### Crystals of space group P-3m1: volume per atom and maximum atomic spin moment

I ran r2SCAN+D3(BJ) calculations in VASP for 8 crystals of space group P-3m1, and the table collects the resulting volume per atom and maximum atomic spin moment. Unlike the other columns, the mean atomic mass does not depend on the calculations. It is given by the formula.

```
crystal   volume per atom (Å³)  mean atomic mass (u)  max. spin moment of an atom (μB)
Nd2TeO2                   20.7                    90                              2.69
Nd2SeO2                   19.0                    80                              2.68
VSn3Se8                   24.6                    87                              1.53
HfVSe4                    22.7                    91                              1.45
V3SnSe8                   21.9                    75                              1.44
Ga2NiS4                   19.3                    47                              1.39
Zr2TiVS8                  20.5                    45                              1.30
TiReS4                    18.5                    60                              0.50
```

Of all the entries, Nd2TeO2 comes out with the largest maximum atomic spin moment (2.69 μB) and TiReS4 with the smallest (0.50 μB). In most cases, a crystal whose mean atomic mass is higher also has a maximum atomic spin moment that is larger. An example that does not fit is HfVSe4 against Nd2SeO2: 91 u against 80 u in mean atomic mass, but 1.45 μB against 2.68 μB in maximum atomic spin moment, so the maximum atomic spin moment of HfVSe4 is smaller. With mean atomic masses of 90 u and 91 u, Nd2TeO2 and HfVSe4 are very close in mean atomic mass. Their maximum atomic spin moments, 2.69 μB and 1.45 μB, are not.